## Computed band gaps of crystals that contain oxygen

The values of band gaps shown here for 16 crystals that contain oxygen come from r2SCAN calculations carried out in GPAW. No calculation is needed for the mean atomic mass, which is fixed by the chemical formula.

```
crystal                mean atomic mass (u)  band gap (eV)
TaBiO4 (Cmmm)                            76          2.084
Ba2LaTlCu2O7 (Pmm2)                      66          0.000
La5YTa2O14 (C2/m)                        62          3.829
PdO (P4_2/mmc)                           61          0.000
HfSnO4 (P2_1/c)                          60          3.354
Ba3SrNb2O9 (P6_3/mmc)                    55          3.934
CuAsO (Pnma)                             51          0.000
Sr3HfMn2O9 (P4/mmm)                      46          0.000
WSiO4 (Pmm2)                             46          0.000
TaVO5 (I4mm)                             45          0.460
MoO2 (Fd-3m)                             43          0.000
MgZnCdO3 (Cmc2_1)                        42          1.444
SnSe2O6 (Pa-3)                           41          3.696
ZrHfTi2O8 (C2/m)                         41          2.517
BaAlBO3F2 (P-62c)                        33          7.263
TiV3O8 (Cm)                              27          0.000
```

The 3 crystals that contain barium have a mean band gap of 3.732 eV, compared with 1.337 eV for the rest. Knowing the band gap of a crystal in this table tells one little about its mean atomic mass.